## Calculated defect formation energy and maximum shift of a host atom of point defects in crystals that contain iron

Calculations with SevenNet-l3i5, performed in SevenNet, provide the defect formation energy and maximum shift of a host atom of the 9 point defects in crystals that contain iron shown below.

\begin{tabular}{lrrrr}
\hline
crystal & crystal structure & defect & defect formation energy (eV) & max. shift of a host atom (Å) \\
\hline
FeCo3 & Cu3Au type & Fe-on-Co antisite, cell of 32 atoms & -0.2 & 0.05 \\
FeCo & CsCl type & Co-on-Fe antisite, cell of 32 atoms & 0.2 & 0.05 \\
FeTe2 & Pnnm & Fe vacancy, cell of 23 atoms & 0.3 & 0.07 \\
FeCo2NiB4 & Amm2 & B vacancy (next to 2 B, 4 Co and 3 Ni), cell of 23 atoms & 0.9 & 0.07 \\
Fe2Ni3Pt3 & P-4m2 & Fe vacancy (next to 4 Ni and 8 Pt), cell of 31 atoms & 1.2 & 0.08 \\
Li4Fe3MoP4 & Amm2 & Li vacancy (next to 4 Fe and 5 P), cell of 23 atoms & 1.5 & 0.04 \\
ThFe2Si2 & I4/mmm & Fe interstitial, cell of 26 atoms & 1.8 & 0.35 \\
TaFeSb & half-Heusler & Fe-on-Sb antisite, cell of 24 atoms & 2.4 & 0.09 \\
Fe & I4/mmm & Fe interstitial, −1\% biaxial strain in the (001) plane, cell of 33 atoms & 3.2 & 0.94 \\
\hline
\end{tabular}

Across the table, the defect formation energy is usually higher where the maximum shift of a host atom is larger. Compared with the Li vacancy in Li4Fe3MoP4, the Fe vacancy in FeTe2 has a larger maximum shift of a host atom (0.07 Å versus 0.04 Å) but a lower defect formation energy (0.3 eV versus 1.5 eV), contrary to the general pattern. Values of the maximum shift of a host atom extend from 0.94 Å in the case of the Fe interstitial in Fe to 0.04 Å in the case of the Li vacancy in Li4Fe3MoP4.

For the neutral defects listed, energies refer to exchange of atoms with the pure elements.